Table of longitudinal speed of sound, mean nearest-neighbour distance and Poisson's ratio, crystals that contain phosphorus

The table gives longitudinal speed of sound, mean nearest-neighbour distance and Poisson's ratio of 9 crystals that contain phosphorus. These are calculated values, obtained with LDA in Quantum ESPRESSO 7.5.

```
crystal,longitudinal speed of sound (km/s),mean nearest-neighbour distance (Å),Poisson's ratio
GaB2P3 (P3m1),8.163,2.00,0.2236
AlP (zinc blende),7.991,2.35,0.2758
NbP (WC type),7.427,2.51,0.2525
OsP2 (Pnnm),6.877,2.27,0.2099
TaP (I4_1md),5.841,2.50,0.2673
InP (zinc blende),4.890,2.52,0.2983
InP (wurtzite),4.863,2.52,0.2978
In3As2P (I-4m2),4.329,2.57,0.2999
K2Mg2SbP (Imma),4.298,2.91,0.2508
```

Sorting by longitudinal speed of sound roughly reverses the order by mean nearest-neighbour distance. A higher longitudinal speed of sound mostly means a smaller mean nearest-neighbour distance. The trend fails for AlP and OsP2. Of the two, AlP has the higher longitudinal speed of sound, at 7.991 km/s against 6.877 km/s. Yet its mean nearest-neighbour distance of 2.35 Å is larger than the 2.27 Å of OsP2. The mean nearest-neighbour distance ranges from 2.00 Å for GaB2P3 to 2.91 Å for K2Mg2SbP.